## Minimum optical phonon frequency, maximum zone-centre phonon frequency without LO shift and mean nearest-neighbour distance of crystals of three elements

I ran PET-OMat-S calculations in UPET 0.3.1 on 16 crystals of three elements to get their minimum optical phonon frequency, maximum zone-centre phonon frequency without LO shift and mean nearest-neighbour distance. The table gives the results.

```
crystal   structure  min. optical phonon at Γ (cm⁻¹)  max. phonon at Γ, no LO shift (cm⁻¹)  mean nearest-neighbour distance (Å)
InAuSn2     Heusler                               31                                    91                                3.186
PdPtSn8        C222                               46                                   152                                2.830
TaNbW2         C2/m                              128                                   233                                2.780
LiAgPd2     Heusler                              116                                   312                                2.721
Ti2Al5Co     P4/mmm                              141                                   385                                2.689
HfTiGe       P4/nmm                               93                                   246                                2.654
W3Si4Ge2       Fmm2                              115                                   395                                2.624
LiRh2As     Heusler                              171                                   425                                2.568
Ta2Co9W         R3m                               94                                   287                                2.491
GaSbP2        P-4m2                               59                                   296                                2.480
ZrCoSi2      Pmn2_1                              124                                   419                                2.450
CoPtSi2        P4mm                              127                                   389                                2.358
Zn4CdO5       I-4m2                               59                                   507                                2.028
Ge2PbC3        P3m1                               78                                   713                                2.027
SiSnC2        I-42d                              163                                   781                                1.981
WMoO6        P6/mmm                             -295                                   978                                1.917
```

There is a tendency for the mean nearest-neighbour distance to be smaller in crystals whose maximum zone-centre phonon frequency without LO shift is higher, but it does not hold for every pair. Compare Ti2Al5Co with Ta2Co9W: the first has the higher maximum zone-centre phonon frequency without LO shift (385 cm⁻¹ against 287 cm⁻¹) and still the larger mean nearest-neighbour distance (2.689 Å against 2.491 Å). The largest mean nearest-neighbour distance here belongs to InAuSn2, at 3.186 Å. At the other end is WMoO6, with 1.917 Å.

A negative value in this table of phonon frequencies stands for an imaginary frequency. I take that to mean the structure is not stable in this form.